We calculated the formation energy and volume per atom of 12 crystals that contain aluminium with PBEsol, using VASP, and collected the results in the table below.

```
crystal             structure  formation energy (eV/atom)  volume per atom (Å³)
AlTlCu                   Fmmm                        0.14                19.058
Al2GaBSb3N               Amm2                        0.02                20.956
Al2B2Sb2AsP               R3m                        0.01                19.991
AlNi2Cu4Pt               R-3m                       −0.13                11.879
AlCu5                   P-62m                       −0.14                11.768
Al4Co                  I4/mmm                       −0.24                14.310
YAlRh3       cubic perovskite                       −0.26                17.648
Ti3Al6Ni2W               P2/m                       −0.40                14.370
V2AlC                P6_3/mmc                       −0.58                11.706
AlCuBrN            I2_12_12_1                       −0.59                16.212
V4Al2CO                 P-3m1                       −0.82                11.471
AlB3AsN3                 P3m1                       −0.84                 8.778
```

The volume per atom and the formation energy mostly move together here. A crystal with a larger volume per atom usually also has a higher formation energy. One exception is AlCuBrN compared with AlCu5: AlCuBrN has the larger volume per atom of the two (16.212 Å³ against 11.768 Å³), yet its formation energy is lower (−0.59 eV/atom against −0.14 eV/atom). For AlNi2Cu4Pt the volume per atom is 11.879 Å³ and for V2AlC it is 11.706 Å³, which is nearly the same. The formation energies differ clearly, though, at −0.13 eV/atom and −0.58 eV/atom.